## Results for crystals that contain tellurium: effective hole mass and volume per atom

The table below lists the effective hole mass and volume per atom of 8 crystals that contain tellurium, calculated with LDA in CP2K 2026.2.

| crystal | structure | hole mass (mₑ) | volume per atom (Å³) |
|---|---|---|---|
| MoTe2 | P6_3/mmc | 1.2 | 24.775 |
| Cd6Te2SeS3 | Pmm2 | 0.1 | 27.750 |
| Ge2SnTe2Se | P1 | 0.1 | 26.297 |
| Mg2Cd2Te2SeS | Pmm2 | 0.3 | 28.912 |
| Zn4Te3Se | Pmm2 | 0.2 | 25.890 |
| CdTe | wurtzite | 0.2 | 33.569 |
| Bi4Te3S3 | Cm | 0.3 | 28.501 |
| Ga4Te2SeS | Pm | 0.2 | 25.817 |

For the crystals considered here, the volume per atom and the effective hole mass vary largely independently of each other. The densities here are likely slightly high, since LDA usually gives volumes a little smaller than measured.